Computed elastic constant C12, elastic constant C33, mean nearest-neighbour distance and elastic constant C13 across crystals that contain barium

The table lists elastic constant C12, elastic constant C33, mean nearest-neighbour distance and elastic constant C13 for 10 crystals that contain barium, calculated with PET-OMAD-S in UPET.

| crystal | C12 (GPa) | C33 (GPa) | mean nearest-neighbour distance (Å) | C13 (GPa) |
|---|---|---|---|---|
| Ba2ZrTiTe6 (P-3m1) | 35 | 69.64 | 2.97 | 18.07 |
| BaAlGa (P-6m2) | 24 | 49.11 | 2.91 | 19.18 |
| BaSrSi4 (I-4m2) | 39 | 137.61 | 2.63 | 25.44 |
| BaCd2Sb2 (P-3m1) | 26 | 55.67 | 2.99 | 27.00 |
| BaMg2AsP (P4mm) | 11 | 54.16 | 2.68 | 29.78 |
| BaSrCd10 (P6/mmm) | 28 | 93.16 | 3.02 | 32.80 |
| BaSrPt2As2 (P-3m1) | 100 | 80.17 | 2.77 | 37.87 |
| BaCdWMoO8 (I-4) | 60 | 92.82 | 1.91 | 58.58 |
| BaW2O6 (P-31m) | 95 | 70.35 | 2.05 | 65.37 |
| Ba2VInO6 (P4/mmm) | 99 | 225.98 | 2.12 | 81.05 |

Of all entries, Ba2VInO6 has the highest elastic constant C33, 225.98 GPa, and BaAlGa the lowest, 49.11 GPa. As a rule, where the elastic constant C33 is higher, the elastic constant C12 is higher too.

Not every pair follows the rule. The elastic constant C33 of BaSrSi4 is higher than that of BaSrPt2As2, 137.61 GPa against 80.17 GPa, yet its elastic constant C12, 39 GPa, is lower than that of BaSrPt2As2, 100 GPa. With almost equal elastic constants C33 (69.64 GPa and 70.35 GPa), Ba2ZrTiTe6 and BaW2O6 still differ clearly in elastic constant C12: 35 GPa against 95 GPa.